# Point defects in crystals that contain oxygen: gap between filled and empty levels and maximum atomic spin moment

What follows is a table of 11 point defects in crystals that contain oxygen. The gap between filled and empty levels and maximum atomic spin moment in it were calculated at the PBEsol level with VASP.

```
crystal     crystal structure                                      defect  gap between filled and empty levels (eV)  max. spin moment of an atom (μB)
Ca2VO3                   C2/m                  Cr-doped, cell of 48 atoms                                     0.203                               3.4
MgCoGeO4                 Imma                Ge vacancy, cell of 27 atoms                                     0.113                               2.8
BaNi2As2O8                R-3                  Ir-doped, cell of 52 atoms                                     0.332                               1.5
SnSiO4                     Pc                                     6.25% N                                     1.001                               0.6
CaCdBi4O12                 Pm  Bi vacancy (site 1 of 2), cell of 35 atoms                                     0.019                               0.6
GeO2                 P4_12_12                  Br-doped, cell of 24 atoms                                     0.274                               0.3
Li2NbBiO6                  R3                  Hf-doped, cell of 40 atoms                                     0.000                               0.1
BaTiO3                    R3m                Ba vacancy, cell of 34 atoms                                     0.000                               0.1
Ba2LaTaO6                 R-3                  Sn-doped, cell of 40 atoms                                     0.000                               0.1
LiTaO3                    R-3                Li vacancy, cell of 39 atoms                                     0.000                               0.1
ZnPt3O6                  Cmmm  Pt vacancy (4-fold site), cell of 29 atoms                                     0.000                               0.0
```

Of all the entries, the Pt vacancy in ZnPt3O6 has the smallest maximum atomic spin moment (0.0 μB), while Cr-doped Ca2VO3 has the largest (3.4 μB). As a rough rule, crystals with a larger gap between filled and empty levels here also tend to have a larger maximum atomic spin moment, though not in every case. Compare SnSiO4 with 6.25% N with Cr-doped Ca2VO3. Although SnSiO4 with 6.25% N has the larger gap between filled and empty levels, 1.001 eV against 0.203 eV, its maximum atomic spin moment of 0.6 μB is smaller than that of Cr-doped Ca2VO3, 3.4 μB.